Calculated values of maximum atomic spin moment and density of states near the Fermi level for crystals that contain platinum

Using GPAW 26.7.0 with PBEsol, I obtained the maximum atomic spin moment and density of states near the Fermi level of 13 crystals that contain platinum, listed in the table below. The structures used here are those obtained from an earlier relaxation with PBE.

| crystal | max. spin moment of an atom (μB) | DOS within 0.2 eV of the Fermi level (states/eV per atom) |
|---|---|---|
| CoPt (CsCl type) | 1.94 | 1.70 |
| NiPt (R-3m) | 0.82 | 1.56 |
| MnFe6Pt (Cmmm) | 2.48 | 1.05 |
| CrFeNiPt (P4mm) | 2.73 | 0.99 |
| Fe3Ni3Pt2 (P-4m2) | 2.84 | 0.97 |
| TaFeNiPt (P4mm) | 2.85 | 0.96 |
| MnFePt6 (P4/mmm) | 3.69 | 0.84 |
| MnFe4Ni3Pt2 (P4mm) | 3.28 | 0.83 |
| Fe3Ni2Pt (P4/mmm) | 2.71 | 0.71 |
| MnGaPtOs (F-43m) | 3.28 | 0.66 |
| MnPtSn (half-Heusler) | 3.67 | 0.65 |
| MnGaPt (P6_3/mmc) | 3.46 | 0.63 |
| MnGaPtRu (F-43m) | 3.34 | 0.61 |

MnFePt6 has the largest maximum atomic spin moment in the table, at 3.69 μB, while the smallest maximum atomic spin moment, 0.82 μB, belongs to NiPt. Looking at the maximum atomic spin moments and densities of states near the Fermi level together, a larger maximum atomic spin moment is mostly accompanied by a lower density of states near the Fermi level. This does not hold for TaFeNiPt and Fe3Ni2Pt. Although the maximum atomic spin moment of TaFeNiPt is larger (2.85 μB compared with 2.71 μB), its density of states near the Fermi level of 0.96 states/eV per atom is higher than the 0.71 states/eV per atom of Fe3Ni2Pt. Averaged over the 7 crystals that contain manganese, the maximum atomic spin moment is 3.31 μB. For the remaining crystals, the mean is 2.31 μB.